### Calculated mean nearest-neighbour distance, effective hole mass, minimum direct gap and formation energy for crystals of four elements

We now look at 12 crystals of four elements. Their mean nearest-neighbour distance, effective hole mass, minimum direct gap and formation energy, as given below, come from r2SCAN calculations carried out in VASP 6.6.1.

| crystal | mean nearest-neighbour distance (Å) | hole mass (mₑ) | minimum direct gap (eV) | formation energy (eV/atom) |
|---|---|---|---|---|
| Zn2BeHg3Se6 (Cm) | 2.44 | 0.1 | 0.4 | -0.49 |
| Al3Ga2In2As7 (I-4m2) | 2.49 | 0.2 | 1.2 | -0.50 |
| Al3GaIn4N8 (P3m1) | 1.97 | 0.4 | 0.9 | -0.66 |
| ScAg2AsS4 (P2/m) | 2.63 | 0.2 | 0.9 | -0.74 |
| NbPb2BiO6 (I4/m) | 2.15 | 0.4 | 2.0 | -1.83 |
| Zn4AlGaO7 (P6_3/mmc) | 1.94 | 1.1 | 1.7 | -2.05 |
| Ti2SnPb3O9 (Cm) | 2.03 | 0.7 | 3.0 | -2.25 |
| LiLaV2O7 (I-4m2) | 1.91 | 1.3 | 0.8 | -2.87 |
| RbScHf2O6 (Amm2) | 2.09 | 1.8 | 4.1 | -3.43 |
| BaCaTi2O6 (P4mm) | 2.07 | 1.4 | 2.7 | -3.44 |
| SrCa2Ti3O9 (Amm2) | 2.02 | 1.2 | 2.7 | -3.45 |
| LaLu2AlO6 (Pmn2_1) | 1.99 | 1.5 | 4.2 | -3.50 |

There is a general tendency for the effective hole mass to be smaller in crystals whose formation energy is higher. An exception appears with RbScHf2O6 and SrCa2Ti3O9. The effective hole mass of RbScHf2O6 is larger (1.8 mₑ, against 1.2 mₑ for SrCa2Ti3O9), even though RbScHf2O6 has the higher formation energy (-3.43 eV/atom, against -3.45 eV/atom). If we separate out the 8 crystals that contain oxygen, their effective hole mass averages 1.2 mₑ. For the rest, the average is 0.2 mₑ. For the effective hole mass, the two extremes are RbScHf2O6, at 1.8 mₑ, and Zn2BeHg3Se6, at 0.1 mₑ.